What the table holds is the band gap and net spin moment per atom of 18 crystals of four elements, and every value comes from a PBEsol+U calculation run in VASP. For the structures, we used ones already relaxed with r2SCAN, a separate method from the one used here.

| crystal | structure | band gap (eV) | net moment per atom (μB) |
|---|---|---|---|
| Sc4MnZnSe8 | F-43m | 0.3 | 0.36 |
| SrMn2BiO6 | I4mm | 0.0 | 0.70 |
| HfTiNi2O6 | R3 | 3.3 | 0.40 |
| Cs4MnNi3F12 | R-3m | 3.6 | 0.55 |
| NaY2FeO6 | R-3 | 1.2 | 0.30 |
| HfTi2VO8 | Pmm2 | 0.3 | 0.08 |
| La2TiNiO6 | Fm-3m | 2.5 | 0.20 |
| HfTiMo2O8 | P2/m | 0.0 | 0.33 |
| SrMnSbF | P4/nmm | 1.0 | 0.00 |
| BaMnSbF | P4/nmm | 1.0 | 0.00 |
| VCuBr2F | P2/m | 0.9 | 0.60 |
| HfTi2WO8 | Cmmm | 0.0 | 0.16 |
| Cs4CdNi3F12 | R-3m | 4.3 | 0.30 |
| AlRuBi2O6 | R-3m | 0.0 | 0.10 |
| Li2MnSnS4 | Pc | 1.9 | 0.62 |
| CaMnSbF | P4/nmm | 0.8 | 0.00 |
| MnPbSbF | P4/nmm | 0.2 | 0.00 |
| Mn2Cd4Se3S3 | P3m1 | 0.5 | 0.83 |

Sorting these crystals by band gap tells us nothing clear about their net spin moment per atom.

So keep in mind that some of these crystals exist only on paper. Calculations of this kind cannot say whether all of them can be made.